# Band gap, elastic constant C12 and elastic constant C44 of crystals that contain oxygen

This table gives 7 crystals that contain oxygen and their band gap, elastic constant C12 and elastic constant C44. All values come from PBEsol calculations run in the unnamed plane-wave code.

| crystal | structure | band gap (eV) | C12 (GPa) | C44 (GPa) |
|---|---|---|---|---|
| Rb3As5O9 | P31m | 3.01 | 8.9 | 0.90 |
| ZrO2 | I4/m | 3.89 | 117.7 | 25.79 |
| ThSeO | P4/nmm | 0.58 | 89.7 | 70.62 |
| TlHO2 | Pa-3 | 0.00 | 109.5 | 45.26 |
| Ca3ZnO | Pm-3m | 0.00 | 34.0 | 42.07 |
| LuBi2ClO4 | P4/mmm | 1.14 | 101.5 | 24.81 |
| TiO2 | fluorite | 1.09 | 88.5 | 30.74 |

Most crystals with a higher elastic constant C44 show a smaller band gap. The tendency does not hold for ThSeO and Ca3ZnO. The elastic constant C44 of ThSeO is higher: 70.62 GPa against 42.07 GPa. But its band gap is larger: 0.58 eV against 0.00 eV.